# Crystals that contain strontium: minimum direct gaps

For 9 crystals that contain strontium, minimum direct gaps were calculated with PW91 using FLEUR. The results are given below. The geometries were taken from a previous relaxation with PBEsol. Mean atomic masses are derived from the formulas, not from the calculations.

| crystal | structure | mean atomic mass (u) | minimum direct gap (eV) |
|---|---|---|---|
| SrF2 | fluorite | 42 | 7.21 |
| SrPbF4 | R-3m | 62 | 5.04 |
| Sr2ZrSnO6 | Fm-3m | 48 | 4.30 |
| Sr2HfSnO6 | Fm-3m | 57 | 4.12 |
| Sr2TiSnO6 | Fm-3m | 44 | 3.23 |
| SrH2 | fluorite | 30 | 2.85 |
| SrTiO3 | cubic perovskite | 37 | 2.23 |
| SrMg2As2 | P-3m1 | 57 | 1.62 |
| Sr3SbN | Pm-3m | 80 | 0.22 |

Of all entries, SrF2 shows the largest minimum direct gap (7.21 eV) and Sr3SbN the smallest (0.22 eV). Mean atomic mass and minimum direct gap show no consistent connection in these data. Replacing one element by the next member of its group does not shift the minimum direct gap consistently: Sr2TiSnO6 3.23 eV, Sr2ZrSnO6 4.30 eV, Sr2HfSnO6 4.12 eV.

The results do not address whether each crystal can be made. Not all of them have been made, and some exist only on paper.